The following table gives calculated values of densities of states near the Fermi level for 16 crystals that contain palladium. The calculations were carried out in Elk 10.4.9 at the PBEsol level. All calculations start from crystal structures that had been relaxed beforehand with PBE. The mean atomic mass listed for each crystal follows from its formula alone and does not come from the calculations.

```
crystal,structure,mean atomic mass (u),DOS within 0.2 eV of the Fermi level (states/eV per atom)
FePd,CsCl type,81.13,2.544
AuPd3,R-3m,129.06,1.666
LaPdRuSn2,I-4m2,116.76,0.729
HfPd5,F-43m,118.43,0.714
Pd2Si,antifluorite,80.31,0.604
PdC,rock salt,59.22,0.585
Pd2Ge,P6_3/mmc,95.16,0.563
TaPd5,F-43m,118.84,0.512
ScInPd2,Heusler,93.15,0.508
NbPd3,I4/mmm,103.04,0.487
In2Pd3,R-3m,109.78,0.415
Ag3Pd3Sn2,Pmm2,110.04,0.411
Cu3Pd,Cu3Au type,74.26,0.398
AgAu2Pd,F-43m,152.06,0.309
Zn2AgAuPd2,P-6m2,108.07,0.278
LiGa2Pd,Heusler,63.20,0.264
```

The density of states near the Fermi level spans a range from 0.264 states/eV per atom for LiGa2Pd up to 2.544 states/eV per atom for FePd. The values of density of states near the Fermi level give no useful indication of the mean atomic mass within this set of crystals.